**Computed formation energy and band gap for crystals of space group Aem2 that contain tellurium**

The table below gives calculated values of the formation energy and band gap for 7 crystals of space group Aem2 that contain tellurium. All calculations used PBE as implemented in VASP 6.6.1.

```
crystal       formation energy (eV/atom)  band gap (eV)
Ta3Te2                             −0.18           0.00
GaInAg2Te4                         −0.26           0.00
MgZnCdHgTe4                        −0.48           0.61
In2CdTe2Se2                        −0.46           0.65
Mg2ZnHgTe3Se                       −0.64           0.85
MgZnCd2Te4                         −0.55           1.07
Zn4TeSe2S                          −0.64           1.11
```

There is a clear tendency for the formation energy to be lower in crystals whose band gap is larger. For In2CdTe2Se2 and MgZnCdHgTe4, the trend does not hold: the band gap is 0.65 eV for In2CdTe2Se2 and 0.61 eV for MgZnCdHgTe4, whereas the formation energy is −0.46 eV/atom and −0.48 eV/atom, respectively, so the formation energy of In2CdTe2Se2 is higher. Separating the 4 crystals that contain zinc from the rest gives mean band gaps of 0.91 eV and 0.22 eV, respectively. Calculations of this kind do not show whether all of these crystals can be made, and some of them exist only on paper.